**Density and volume per atom across crystals of space group P3m1 that contain carbon**

This table covers 14 crystals of space group P3m1 that contain carbon. It shows density and volume per atom. These were computed with r2SCAN+rVV10, using VASP 6.6.1.

| crystal | density (g/cm³) | volume per atom (Å³) |
|---|---|---|
| Ta2W3CN4 | 15.60 | 10.448 |
| HfSi2C3 | 6.58 | 11.378 |
| TiSiC2 | 3.57 | 11.625 |
| ZrHfCN | 10.03 | 12.241 |
| Ta2Si4GeC5 | 6.75 | 12.448 |
| TaNb2MoC2 | 9.88 | 13.637 |
| Si3GeSnC3 | 4.61 | 14.025 |
| Si4GePb2C5 | 6.34 | 14.386 |
| Si3Ge2PbC2 | 5.82 | 16.422 |
| TaPbC2 | 10.22 | 16.736 |
| Ta3Ge2Pb3C4 | 9.92 | 18.931 |
| Zr3Ge2Pb3C4 | 7.46 | 20.195 |
| Ge2Sn3Pb3C4 | 7.59 | 21.356 |
| Sn3C | 6.47 | 23.626 |

The volume per atom ranges from 10.448 Å³ for Ta2W3CN4 to 23.626 Å³ for Sn3C. Sorting by density gives no clear order in volume per atom. The two look unrelated in this set. Recall the formula. Density equals mean atomic mass over volume per atom. Mass in u, volume in Å³, factor 1.6605 for g/cm³. 3 crystals here contain tin. Their mean volume per atom is 19.669 Å³. For the others, it is 14.404 Å³.